## Maximum shift of a host atom, outward shift of the neighbours and defect formation energy of point defects in crystals that contain carbon

Below are the maximum shift of a host atom, outward shift of the neighbours and defect formation energy of 14 point defects in crystals that contain carbon. They come from PET-MAD-S 1.6 calculations in UPET 0.3.1.

```
crystal    crystal structure                                              defect  max. shift of a host atom (Å)  mean outward shift of neighbours (Å)  defect formation energy (eV)
SiC                     Imm2    Si-on-C antisite (site 3 of 3), cell of 30 atoms                          0.300                                  0.30                        −0.675
Ge3C                    P3m1          Ge vacancy (next to 1 C), cell of 35 atoms                          0.496                                  0.15                         0.235
ZrHf4C5                 R-3m          Hf vacancy (site 1 of 2), cell of 29 atoms                          0.102                                  0.10                         9.377
Zr2Hf2CN3               Imm2  Hf vacancy (next to 2 C and 4 N), cell of 31 atoms                          0.114                                  0.08                         4.052
ZrHfC2                P4/mmm                        Zr vacancy, cell of 31 atoms                          0.086                                  0.08                         9.012
ZrTa2C3                P-3m1          C vacancy (next to 6 Ta), cell of 23 atoms                          0.066                                  0.07                         0.955
TiTaC                   P3m1                         C vacancy, cell of 26 atoms                          0.087                                  0.05                         2.918
Zr2CN                 P4/nmm                         N vacancy, cell of 31 atoms                          0.062                                  0.05                         3.491
LuNi2B2C              I4/mmm                         C vacancy, cell of 29 atoms                          0.076                                  0.04                         1.112
TaC                rock salt                         C vacancy, cell of 31 atoms                          0.026                                  0.03                        −0.802
CaTiB4C4                P4/m                        Ti vacancy, cell of 39 atoms                          0.076                                  0.03                         2.708
Ga4C3                   R-3m           C vacancy (4-fold site), cell of 27 atoms                          0.074                                  0.01                         0.569
Si9GeC2                   Cm           C vacancy (site 1 of 2), cell of 23 atoms                          1.785                                 −0.26                         0.861
Si3Ge2C                I-4m2                        Ge vacancy, cell of 29 atoms                          0.527                                 −0.35                         1.016
```

No clear trend connects the defect formation energy with the outward shift of the neighbours in this set. For defect formation energy, the Hf vacancy in ZrHf4C5 stands at the top with 9.377 eV. The C vacancy in TaC stands at the bottom with −0.802 eV. On average, the defect formation energy is 7.480 eV for the 3 crystals that contain hafnium. For the rest, it is 1.126 eV.

The energies are for neutral defects. Atoms are taken from or given to the pure elements.